Table of shear modulus, elastic constant C12 and lattice parameter a for crystals with the rock-salt structure

Calculations with WC in SIESTA 5.4.2 supply the shear modulus, elastic constant C12 and lattice parameter a of the 17 crystals with the rock-salt structure shown below.

\begin{tabular}{lrrr}
\hline
crystal & shear modulus (GPa) & C12 (GPa) & a (Å) \\
\hline
RbH & 8 & 3 & 5.95 \\
HfC & 192 & 112 & 4.62 \\
NbC & 213 & 127 & 4.46 \\
CsH & 8 & 2 & 6.27 \\
BN & 345 & 293 & 3.50 \\
CdS & 38 & 52 & 5.40 \\
SnO & 31 & 87 & 5.06 \\
ZnO & 62 & 121 & 4.25 \\
LaS & 45 & 25 & 5.83 \\
KH & 11 & 6 & 5.62 \\
ScS & 61 & 33 & 5.15 \\
CdTe & 25 & 35 & 5.98 \\
ZnTe & 32 & 41 & 5.65 \\
CdSe & 32 & 43 & 5.62 \\
LiH & 46 & 11 & 4.00 \\
TiC & 191 & 125 & 4.31 \\
AlN & 235 & 160 & 4.06 \\
\hline
\end{tabular}

A steady decline in the shear modulus is seen as one element moves down its group: CdS 38 GPa, CdSe 32 GPa, CdTe 25 GPa. The lattice parameter a generally decreases as the shear modulus increases. Where the shear modulus is higher, the lattice parameter a is for the most part smaller. An exception is found in HfC and LiH. The shear modulus of HfC is higher (192 GPa against 46 GPa), but its lattice parameter a, at 4.62 Å, is larger than that of LiH, at 4.00 Å. Averaged over the 3 crystals that contain carbon, the shear modulus amounts to 199 GPa. For the others, the average is 70 GPa.